The table below lists the surface energy and mean nearest-neighbour distance of 14 films with (110) faces. All values were calculated with PET-OMat-S in UPET.

```
crystal        crystal structure    film  surface energy (J/m²)  mean nearest-neighbour distance (Å)
AgPb(110)              CsCl type  12.9 Å                   0.30                                 3.08
AlCuSe2(110)               I-42d   7.9 Å                   0.36                                 2.37
In2Au(110)          antifluorite   9.2 Å                   0.50                                 2.87
Sc3Ga2N5(110)             I4/mmm   8.8 Å                   0.93                                 2.14
NiSiGe(110)         half-Heusler   9.9 Å                   0.94                                 2.37
Sc2ZnAl(110)             Heusler   7.1 Å                   1.24                                 2.87
Sr2InPO6(110)              Fm-3m   8.2 Å                   1.42                                 1.95
CoPd(110)                   Pmmm   8.5 Å                   1.49                                 2.49
RuSi(110)              CsCl type  12.4 Å                   1.53                                 2.49
MnFeNiPd(110)               Pmm2   4.3 Å                   1.56                                 2.44
Al2Fe(110)                I4/mmm   8.4 Å                   1.71                                 2.49
WSiGe(110)                  I4mm   4.6 Å                   1.71                                 2.53
MnCoNi2(110)                Pmmm   4.1 Å                   1.90                                 2.42
VNiSi(110)          half-Heusler   3.9 Å                   2.05                                 2.27
```

Of all the crystals in the table, VNiSi(110) had the highest surface energy (2.05 J/m²), and AgPb(110) had the lowest surface energy (0.30 J/m²). I looked for a link between mean nearest-neighbour distance and surface energy but found none that was clear in these data. Splitting the table into the 4 crystals that contain nickel and the rest gave a mean surface energy of 1.61 J/m² for the first group and 1.12 J/m² for the second.